**Calculated mean nearest-neighbour distance and density for a set of crystals of three elements**

This table gives calculated values of the mean nearest-neighbour distance and density for 9 crystals of three elements. The calculations used PBE and were carried out in VASP. Unlike the other quantities, the mean atomic mass is determined by the formula alone and was not calculated.

```
crystal    structure  mean nearest-neighbour distance (Å)  mean atomic mass (u)  density (g/cm³)
Ta2W3N5        P-6m2                                2.206                    98           15.401
In3Au5Se4       C2/m                                2.611                   137            8.377
Ga2SbN         P-4m2                                2.226                    69            5.823
Mg3Zn2O5      I4/mmm                                2.124                    28            4.785
NiSbO3            R3                                2.059                    46            6.351
Si3Ge2C5        P3m1                                1.918                    29            4.306
Li8NbO6          R-3                                1.938                    16            3.061
ZnCd5O6         P2/m                                2.311                    60            7.641
MgTiO3          Pnma                                1.985                    24            3.955
```

The table shows a tendency for the mean atomic mass to increase along with the mean nearest-neighbour distance, such that crystals with a larger mean nearest-neighbour distance mostly have a higher mean atomic mass. ZnCd5O6 and Ta2W3N5 do not follow the tendency. The mean nearest-neighbour distance is 2.311 Å for ZnCd5O6 and 2.206 Å for Ta2W3N5, so larger for ZnCd5O6, while the mean atomic mass of ZnCd5O6 (60 u) is lower than that of Ta2W3N5 (98 u). Among the crystals in the table, In3Au5Se4 has the largest mean nearest-neighbour distance, at 2.611 Å, and Si3Ge2C5 has the smallest mean nearest-neighbour distance, at 1.918 Å.